# A survey of crystals of three elements by calculated density of states near the Fermi level and formation energy

For 11 crystals of three elements, the density of states near the Fermi level and formation energy listed here were calculated with AM05, using VASP 6.6.1.

| crystal | structure | DOS within 0.2 eV of the Fermi level (states/eV per atom) | formation energy (eV/atom) |
|---|---|---|---|
| Si2Ge3C | P3m1 | 0.09 | 0.409 |
| PtIrSi2 | Pmc2_1 | 0.15 | -0.811 |
| Zr2HfC3 | P-3m1 | 0.15 | -0.929 |
| InAuSe2 | P3m1 | 0.17 | -0.232 |
| ZrNiSi2 | Pmn2_1 | 0.29 | -0.769 |
| InPbS2 | P4/mmm | 0.29 | -0.398 |
| NiRuSi4 | P4/mmm | 0.34 | -0.449 |
| Pt2SiGe | P4/mmm | 0.48 | -0.320 |
| Sc2AlC2 | I4/mmm | 0.50 | -0.402 |
| TiTaRu2 | P4/mmm | 0.77 | -0.521 |
| V6RuGe | Pm-3 | 0.87 | -0.322 |

The formation energy ranges from -0.929 eV/atom for Zr2HfC3 to 0.409 eV/atom for Si2Ge3C. Across these crystals, the density of states near the Fermi level does not follow the formation energy in any evident way.

Although Pt2SiGe and V6RuGe are almost alike in formation energy, at -0.320 eV/atom and -0.322 eV/atom, their densities of states near the Fermi level of 0.48 states/eV per atom and 0.87 states/eV per atom are clearly apart. On average, the formation energy is -0.078 eV/atom for the 3 crystals that contain germanium, against -0.564 eV/atom for the rest.